Using GPAW with PBE, mean nearest-neighbour distance, net spin moment per atom, density of states near the Fermi level and work function were calculated for 9 films that contain oxygen. The table gives the results.

```
crystal      crystal structure                    film  mean nearest-neighbour distance (Å)  net moment per atom (μB)  DOS within 0.2 eV of the Fermi level (states/eV per atom)  work function (eV)
VO2(001)                rutile                   4.3 Å                                 1.82                     0.111                                                        0.4                 5.0
TiVO4(100)               I-4m2                   5.7 Å                                 1.85                     0.139                                                        0.2                 4.8
TaVO4(010)                Cmmm                   6.7 Å                                 1.95                     0.333                                                        0.5                 4.6
V2SO3(100)                   –   9 Å, S at the surface                                 1.92                     0.333                                                        0.4                 5.9
TiCrO4(010)               Cmmm                   9.7 Å                                 1.89                     0.333                                                        0.3                 5.9
V2SeO3(100)                  –  9 Å, Se at the surface                                 1.95                     0.354                                                        0.5                 5.2
VWO4(010)                 Cmmm                   6.9 Å                                 1.94                     0.376                                                        0.5                 5.2
MoO2(100)             P4_2/mnm                   4.7 Å                                 1.91                     0.507                                                        0.7                 4.4
MnFeO2(001)           I4_1/amd                   8.9 Å                                 2.15                     2.136                                                        0.6                 3.3
```

The density of states near the Fermi level mostly follows the net spin moment per atom: the larger the one, the higher the other, with some exceptions. Compare TiCrO4(010) with VO2(001). The net spin moment per atom of TiCrO4(010) is 0.333 μB, that of VO2(001) 0.111 μB, and yet the density of states near the Fermi level of TiCrO4(010) (0.3 states/eV per atom) is lower than that of VO2(001) (0.4 states/eV per atom). The net spin moment per atom ranges from 0.111 μB for VO2(001) to 2.136 μB for MnFeO2(001).